This table holds the shear modulus, volume per atom and bulk modulus of 15 crystals that contain lithium. The numbers come from PET-OMat-S calculations run in UPET 0.3.1.

| crystal | structure | shear modulus (GPa) | volume per atom (Å³) | bulk modulus (GPa) |
|---|---|---|---|---|
| Li2AlInW4O16 | C2 | 61 | 11.386 | 121.4 |
| Li2BiSbO6 | P4/m | 58 | 12.476 | 116.8 |
| Li2GaNi3 | R-3m | 48 | 13.091 | 95.6 |
| LiPbBO4 | I-4 | 34 | 12.173 | 70.6 |
| Li2NiAs2 | Cmcm | 27 | 16.665 | 49.1 |
| Li2GaPTe | P4/mmm | 16 | 20.273 | 40.0 |
| CaLi2Ag3 | P-3m1 | 16 | 20.165 | 36.6 |
| Li2InSb | P4/mmm | 18 | 20.542 | 36.5 |
| Ba2NaLiP2 | P-62m | 12 | 27.626 | 33.9 |
| Li2PdH4 | I4/mmm | 17 | 9.307 | 31.9 |
| Li3AuCl4 | I4/mmm | 10 | 19.119 | 31.7 |
| Li2VSe2 | Fmm2 | 16 | 20.646 | 31.1 |
| Li4SiGeSe6 | Cm | 14 | 24.049 | 28.7 |
| KLiSe | P4/nmm | 15 | 24.938 | 23.5 |
| Li2FeCl4 | Cmmm | 13 | 19.529 | 23.4 |

The volume per atom is largest for Ba2NaLiP2 (27.626 Å³) and smallest for Li2PdH4 (9.307 Å³). As a rule, a higher shear modulus comes with a smaller volume per atom. There may be exceptions. The trend is not strict. For Li2VSe2 the shear modulus is 16 GPa, for Li3AuCl4 it is 10 GPa. So Li2VSe2 has the higher shear modulus. But the volume per atom of Li2VSe2 (20.646 Å³) is larger than that of Li3AuCl4 (19.119 Å³). Li2GaNi3 and Li2PdH4 are also an exception. Li2GaNi3 has the higher shear modulus (48 GPa against 17 GPa). But its volume per atom is larger: 13.091 Å³ against 9.307 Å³. Split the table into two groups. The 3 crystals that contain oxygen have a mean volume per atom of 12.012 Å³. The rest have a mean of 19.663 Å³.